**Calculated layer spacing and density of states near the Fermi level of sheets that contain bromine**

Calculations with PBE+D3(BJ) in VASP supply the layer spacing and density of states near the Fermi level of the 12 sheets that contain bromine shown below.

| crystal | form | layer spacing (Å) | DOS within 0.2 eV of the Fermi level (states/eV per atom) |
|---|---|---|---|
| La2C2IBr | 2 layers | 10.37 | 0.33 |
| LaZrBr2 | 2 layers | 9.81 | 1.13 |
| ZrTiBr2 | parallel, Br over Br | 9.71 | 0.60 |
| Bi2Sb2As3Br3 | 2 layers | 9.56 | 0.24 |
| TiBrO | 2 layers | 8.00 | 0.52 |
| TiPBr | 2 layers | 7.65 | 0.19 |
| Ni2PBr2Cl | 2 layers | 7.49 | 0.37 |
| AuBiAsBr | 3 layers | 6.70 | 0.15 |
| MoPBr | 2 layers | 6.23 | 0.53 |
| VAsBr | turned 180°, As over a hollow | 6.16 | 0.64 |
| MgCuBr3Cl | 2 layers | 6.13 | 0.39 |
| PtBrCl | parallel, Br over Br | 5.05 | 1.87 |

No clear relation between the density of states near the Fermi level and the layer spacing can be discerned in this table.